Calculations with PBEsol in the unnamed plane-wave code were carried out for 6 point defects in crystals that contain oxygen, and the resulting pair interaction energy and gap between filled and empty levels are collected in the table.

```
crystal,crystal structure,defect,"pair interaction energy, negative for attraction (eV)",gap between filled and empty levels (eV)
BaO2,I4/mmm,"close pair of B dopants, cell of 24 atoms",4.68,0.086
LiC2O2,C2/m,"far pair of P dopants, cell of 50 atoms",-2.50,1.794
Al3GaO6,Cm,"close pair of N dopants, cell of 30 atoms",0.34,0.145
LuYTa2O8,C2,"far pair of N dopants, cell of 24 atoms",-0.05,0.000
Ca2Ta2O7,Fd-3m,"middle pair of S dopants, cell of 44 atoms",-2.05,1.443
Mg2GeO4,spinel,"middle pair of Cd dopants, cell of 56 atoms",-0.15,2.541
```

In terms of gap between filled and empty levels, Mg2GeO4 (middle pair of Cd dopants) comes out on top with 2.541 eV, and LuYTa2O8 (far pair of N dopants) at the bottom with 0.000 eV. Where a crystal has a higher pair interaction energy than another, its gap between filled and empty levels is in most cases smaller. A counterexample is given by BaO2 (close pair of B dopants) and LuYTa2O8 (far pair of N dopants). Although BaO2 (close pair of B dopants) has the higher pair interaction energy (4.68 eV against −0.05 eV), a larger gap between filled and empty levels is obtained for it (0.086 eV against 0.000 eV).